For 10 films with (001) faces, minimum direct gap, ionisation energy and electron affinity were calculated with LAK using VASP. The results are given below. All structures were first relaxed with PBEsol and then used as input.

```json
[
  {"crystal": "RbCl(001)", "crystal structure": "rock salt", "film": "19.6 Å", "minimum direct gap (eV)": 5.41, "ionisation energy (eV)": 6.45, "electron affinity (eV)": 1.04},
  {"crystal": "LiI(001)", "crystal structure": "rock salt", "film": "5.9 Å", "minimum direct gap (eV)": 5.25, "ionisation energy (eV)": 6.40, "electron affinity (eV)": 1.32},
  {"crystal": "ZrO2(001)", "crystal structure": "P4_2/mnm", "film": "8.1 Å", "minimum direct gap (eV)": 3.62, "ionisation energy (eV)": 5.48, "electron affinity (eV)": 1.89},
  {"crystal": "LiAlO2(001)", "crystal structure": "P4_12_12", "film": "6.3 Å", "minimum direct gap (eV)": 4.41, "ionisation energy (eV)": 6.72, "electron affinity (eV)": 2.31},
  {"crystal": "Sc2AlN3(001)", "crystal structure": "Immm", "film": "18.3 Å", "minimum direct gap (eV)": 1.12, "ionisation energy (eV)": 3.62, "electron affinity (eV)": 2.49},
  {"crystal": "ScInN2(001)", "crystal structure": "I4_1/amd", "film": "9.1 Å", "minimum direct gap (eV)": 1.39, "ionisation energy (eV)": 3.90, "electron affinity (eV)": 3.18},
  {"crystal": "NaAsBrF5(001)", "crystal structure": "–", "film": "8 Å, Br at the surface", "minimum direct gap (eV)": 3.75, "ionisation energy (eV)": 7.84, "electron affinity (eV)": 4.10},
  {"crystal": "SiGeO4(001)", "crystal structure": "P2_1/c", "film": "9.4 Å", "minimum direct gap (eV)": 3.47, "ionisation energy (eV)": 7.61, "electron affinity (eV)": 4.14},
  {"crystal": "CdS(001)", "crystal structure": "rock salt", "film": "13.6 Å", "minimum direct gap (eV)": 2.36, "ionisation energy (eV)": 5.38, "electron affinity (eV)": 4.53},
  {"crystal": "SnS2(001)", "crystal structure": "Fd-3m", "film": "10.3 Å", "minimum direct gap (eV)": 1.41, "ionisation energy (eV)": 6.26, "electron affinity (eV)": 4.85}
]
```

Crystals with a higher ionisation energy tend to have a larger minimum direct gap as well. NaAsBrF5(001) and RbCl(001) do not follow this tendency. NaAsBrF5(001) has the higher ionisation energy (7.84 eV against 6.45 eV), but its minimum direct gap is smaller (3.75 eV against 5.41 eV).